The table lists volume per atom, maximum zone-centre phonon frequency without LO shift and shear modulus for 8 crystals of space group R-3m, calculated with PET-OMat-S in UPET.

```
crystal     volume per atom (Å³)  max. phonon at Γ, no LO shift (cm⁻¹)  shear modulus (GPa)
Sc2Fe17C3                   11.8                                 717.3                67.41
Y2Sc5N7                     12.4                                 612.2               136.85
Cs4CrPtF12                  21.7                                 601.7                 5.70
TaMo3N4                     10.4                                 539.1                66.67
La2Mg17                     24.8                                 316.5                24.37
Ti3Co4Pt                    12.9                                 309.8                55.80
LaMg2Pd9                    18.0                                 286.4                28.91
Sn5Te3Se2                   30.7                                 147.3                20.51
```

Of all entries, Y2Sc5N7 has the highest shear modulus (136.85 GPa) and Cs4CrPtF12 the lowest (5.70 GPa). A higher shear modulus tends to go with a smaller volume per atom. Y2Sc5N7 and TaMo3N4 break the pattern. The shear modulus of Y2Sc5N7 is higher (136.85 GPa against 66.67 GPa), but its volume per atom is larger (12.4 Å³ against 10.4 Å³).